This table gives the transverse speed of sound and elastic constant C13 of 18 crystals that contain molybdenum. The figures were calculated, using PET-OMat-S within UPET. The mean atomic mass in the table is not a calculated result. It follows directly from the chemical formula.

```
crystal,mean atomic mass (u),transverse speed of sound (km/s),C13 (GPa)
VMoP2 (P3m1),52,4.568,141.24
TaMoN2 (P6_3/mmc),76,4.468,180.27
K2OsMoO6 (P4/mmm),46,4.125,74.94
CrW2MoN4 (P3m1),71,3.853,160.89
TaMoC2 (P4/mmm),75,3.750,168.61
VMoAs2 (P3m1),74,3.509,132.68
RuMoN2 (P6_3/mmc),56,3.505,157.59
Co6WMo (P4/mmm),79,3.295,190.43
W3Mo2N5 (P-6m2),81,3.151,254.99
ZrHf2MoN4 (P4mm),75,3.038,114.43
NbMo2 (P-3m1),95,2.934,183.01
CoRu3Mo3 (R3m),93,2.917,151.58
Ti3Ni2Mo (P4/mmm),59,2.560,99.15
Ta3WMo3 (R3m),145,2.400,185.18
V2NiMoSi2 (R3m),52,2.356,102.45
TiTaW5Mo (R3m),155,2.301,198.56
Ta2CrMoN4 (P3m1),71,1.759,183.03
TiTaMo2 (P4/mmm),105,1.402,147.81
```

There is a tendency, rather than a strict rule, for a higher elastic constant C13 to accompany a higher mean atomic mass. The trend does not hold for Ta2CrMoN4 and TiTaMo2. Although the elastic constant C13 of Ta2CrMoN4 is higher (183.03 GPa against 147.81 GPa), its mean atomic mass of 71 u is lower than the 105 u of TiTaMo2. A further exception is RuMoN2, which has a higher elastic constant C13 than ZrHf2MoN4 (157.59 GPa compared with 114.43 GPa) but a lower mean atomic mass (56 u compared with 75 u).